## Table of work function and density of states near the Fermi level for films with (10-10) faces

Calculated values of work function and density of states near the Fermi level for 7 films with (10-10) faces follow. Method: LDA, program: SIESTA 5.4.2. The calculations used structures previously relaxed with PBEsol.

```
crystal	crystal structure	film	work function (eV)	DOS within 0.2 eV of the Fermi level (states/eV per atom)
TaNbMoP3(10-10)	–	10 Å, Mo at the surface	4.48	0.59
NiBi(10-10)	NiAs type	7.1 Å	4.40	0.94
NbFe2(10-10)	P6_3/mmc	8.1 Å	4.06	1.58
WMo2(10-10)	CdI2 type	11.5 Å	4.00	0.69
ZrN(10-10)	–	11 Å, N at the surface	3.82	0.37
YGaPb(10-10)	P-62m	19.9 Å	3.37	0.58
MgScPtSi(10-10)	P6_3mc	11.2 Å	2.81	0.36
```

NbFe2(10-10) has the highest density of states near the Fermi level in the table, 1.58 states/eV per atom, and MgScPtSi(10-10) the lowest, 0.36 states/eV per atom. The work function and the density of states near the Fermi level tend to increase together across the table. TaNbMoP3(10-10) and NbFe2(10-10) go against this: TaNbMoP3(10-10) has the larger work function (4.48 eV against 4.06 eV), yet its density of states near the Fermi level is lower, 0.59 states/eV per atom against 1.58 states/eV per atom. With work functions of 4.06 eV and 4.00 eV, NbFe2(10-10) and WMo2(10-10) are almost equal in work function, while their densities of states near the Fermi level of 1.58 states/eV per atom and 0.69 states/eV per atom differ clearly.